**Table of crystals that contain gold with their densities**

The following table collects calculated densities for 6 crystals that contain gold. We obtain them with PBE in VASP. We take the mean atomic mass from the chemical formula. No calculation is needed for it.

| crystal | mean atomic mass (u) | density (g/cm³) |
|---|---|---|
| Au2I (R-3m) | 174 | 11.4 |
| TmAuB3 (Amm2) | 80 | 11.2 |
| TmAuB3 (P6_3/mmc) | 80 | 10.9 |
| AuSi2 (I4/mmm) | 84 | 8.1 |
| Ca4Au (Im-3m) | 71 | 3.2 |
| Rb2AuPtC6N6 (Fm-3m) | 45 | 3.2 |

In most cases, a crystal with a higher density also shows a higher mean atomic mass. TmAuB3 (Amm2) runs against this tendency: its density is higher than that of AuSi2 (11.2 g/cm³ against 8.1 g/cm³), yet its mean atomic mass is lower (80 u against 84 u). Density divides the mean atomic mass by the volume per atom. The heavier atoms of AuSi2 raise the numerator, but its volume per atom of 17.4 Å³, against 11.9 Å³ for TmAuB3 (Amm2), raises the denominator even more, so AuSi2 is less dense. Au2I and TmAuB3 (Amm2) have nearly the same density (11.4 g/cm³ and 11.2 g/cm³) but clearly different mean atomic masses (174 u and 80 u).